### Crystals of two elements and their maximum atomic spin moment, maximum atomic orbital moment and density of states near the Fermi level

Calculations with r2SCAN+SOC, run in VASP 6.6.1, provide the maximum atomic spin moment, maximum atomic orbital moment and density of states near the Fermi level of the 13 crystals of two elements listed below. Before the calculations, the structures were relaxed with PBEsol. Mean atomic masses are fixed by the chemical formula and therefore require no calculation.

```
crystal,mean atomic mass (u),max. spin moment of an atom (μB),max. orbital moment of an atom (μB),DOS within 0.2 eV of the Fermi level (states/eV per atom)
MnCo (CsCl type),56.94,3.032,0.024,0.7
MnS (rock salt),43.50,4.300,0.003,0.3
CeSi (Pnma),84.10,0.790,0.288,2.2
CoNi5 (C2/m),58.73,1.927,0.078,1.0
CoPd5 (C2/m),98.51,2.313,0.091,1.0
MnB (Cmcm),32.87,2.183,0.015,0.3
NiPt (P4/mmm),126.89,0.862,0.065,1.0
CrS (NiAs type),42.03,3.007,0.011,0.5
CoNi (P4/mmm),58.81,1.927,0.068,0.7
Mn3Ge (P6_3/mmc),59.36,1.894,0.016,0.8
TaFe3 (Cu3Au type),87.12,1.917,0.090,0.8
CoCu5 (C2/m),62.78,1.839,0.070,0.4
MnPt7 (Cmmm),177.56,4.007,0.028,1.0
```

- As a rule, those crystals whose maximum atomic orbital moment is larger also have a density of states near the Fermi level that is higher.
- Not every pair follows the trend. CoCu5, whose maximum atomic orbital moment is larger than that of Mn3Ge (0.070 μB versus 0.016 μB), has a density of states near the Fermi level of 0.4 states/eV per atom, which is lower than the 0.8 states/eV per atom found for Mn3Ge.
- The maximum atomic orbital moment ranges from 0.003 μB for MnS to 0.288 μB for CeSi.
- A mean maximum atomic orbital moment of 0.017 μB is found for the 5 entries that contain manganese, against 0.095 μB for the rest of the table.